The table lists the minimum direct gaps of 8 crystals that contain lithium, calculated with WC in SIESTA. Before the calculations, each structure was relaxed using r2SCAN. The mean atomic mass is not a calculated result. It follows directly from the formula.

\begin{tabular}{lrrr}
\hline
crystal & structure & mean atomic mass (u) & minimum direct gap (eV) \\
\hline
Li2NbVO6 & Fm-3m & 25.4 & 0.5 \\
Li2NbBiO6 & Fm-3m & 41.2 & 0.8 \\
Li2TaNbO6 & Fm-3m & 38.4 & 1.8 \\
Li2TiO3 & C2/c & 18.3 & 2.5 \\
Li2S & Pn-3m & 15.3 & 3.0 \\
Li8GeSnO8 & Amm2 & 20.8 & 3.3 \\
Na5LiC6 & Imm2 & 16.2 & 3.5 \\
LiTaO3 & R3c & 47.2 & 3.8 \\
\hline
\end{tabular}

No clear trend links the minimum direct gap to the mean atomic mass across these crystals. LiTaO3 has the largest minimum direct gap in the table, 3.8 eV, and Li2NbVO6 has the smallest minimum direct gap, 0.5 eV. The 3 crystals that contain niobium have a mean minimum direct gap of 1.0 eV, the others a mean of 3.2 eV.